## Crystals of space group Pm: effective electron mass and band gap

VASP calculations at the r2SCAN level gave the effective electron mass and band gap of the 8 crystals of space group Pm listed here. All calculations use structures relaxed earlier with r2SCAN+D3(BJ). The column for mean atomic mass is derived from the formula alone.

```json
[
  {"crystal": "ZnSn5O6", "mean atomic mass (u)": 62.9, "electron mass (mₑ)": 0.43, "band gap (eV)": 0.746},
  {"crystal": "As3PS6", "mean atomic mass (u)": 44.8, "electron mass (mₑ)": 0.30, "band gap (eV)": 0.783},
  {"crystal": "Sb8Te5SeS6", "mean atomic mass (u)": 94.2, "electron mass (mₑ)": 0.29, "band gap (eV)": 0.562},
  {"crystal": "Sb8TeSe5S6", "mean atomic mass (u)": 84.4, "electron mass (mₑ)": 0.28, "band gap (eV)": 0.895},
  {"crystal": "Sb4Te2SeS3", "mean atomic mass (u)": 91.7, "electron mass (mₑ)": 0.27, "band gap (eV)": 0.540},
  {"crystal": "Bi4Te2SeS3", "mean atomic mass (u)": 126.6, "electron mass (mₑ)": 0.18, "band gap (eV)": 1.283},
  {"crystal": "BiSbTe2Se", "mean atomic mass (u)": 133.0, "electron mass (mₑ)": 0.17, "band gap (eV)": 0.386},
  {"crystal": "Bi4Te2Se3S", "mean atomic mass (u)": 136.0, "electron mass (mₑ)": 0.16, "band gap (eV)": 1.136}
]
```

The mean atomic mass tends to be lower where the effective electron mass is larger. ZnSn5O6 runs against this: its effective electron mass is larger than that of As3PS6 (0.43 mₑ against 0.30 mₑ), but its mean atomic mass is higher (62.9 u against 44.8 u). The largest effective electron mass belongs to ZnSn5O6, the smallest to Bi4Te2Se3S. The 3 crystals that contain bismuth have a mean effective electron mass of 0.17 mₑ, the others one of 0.31 mₑ.